**Calculated distance to the site's neighbours and change in volume per atom for antimony-doped crystals**

We use GPAW 26.7.0 with PBEsol to calculate the distance to the site's neighbours and change in volume per atom of 12 antimony-doped crystals. The table shows the results.

| crystal | crystal structure | defect | mean distance to neighbours (Å) | change in volume (%) |
|---|---|---|---|---|
| ZrSnSe2S2 | Cc | Sb-doped, cell of 24 atoms | 2.668 | 0.214 |
| NaAuTe | P6_3/mmc | Sb-doped, cell of 24 atoms | 2.611 | 0.708 |
| Si11Ge | P3m1 | Sb-doped, cell of 48 atoms | 2.554 | 0.786 |
| BeSe | zinc blende | Sb-doped, cell of 54 atoms | 2.371 | 1.025 |
| SiGe | Imm2 | Sb-doped, cell of 32 atoms | 2.603 | 1.583 |
| GeS | Pnma | Sb-doped, cell of 32 atoms | 2.723 | 1.779 |
| MoSiGe | I4mm | Sb-doped, cell of 27 atoms | 2.727 | 1.969 |
| Si4Ge3Sn | P3m1 | Sb-doped, cell of 32 atoms | 2.615 | 2.029 |
| W2MoSi6 | C222 | Sb-doped, cell of 36 atoms | 2.713 | 2.074 |
| SiGe3C4 | P-43m | Sb-doped, cell of 32 atoms | 2.100 | 2.652 |
| YFe2Si2 | I4/mmm | Sb-doped, cell of 25 atoms | 2.463 | 2.657 |
| Si5Ge5Sn2 | Pm | Sb-doped, cell of 24 atoms | 2.720 | 2.724 |

Sorting the crystals by distance to the site's neighbours does not bring the change in volume per atom into any clear order. Of all the crystals here, Sb-doped MoSiGe shows the largest distance to the site's neighbours, at 2.727 Å, while Sb-doped SiGe3C4 shows the smallest distance to the site's neighbours, at 2.100 Å.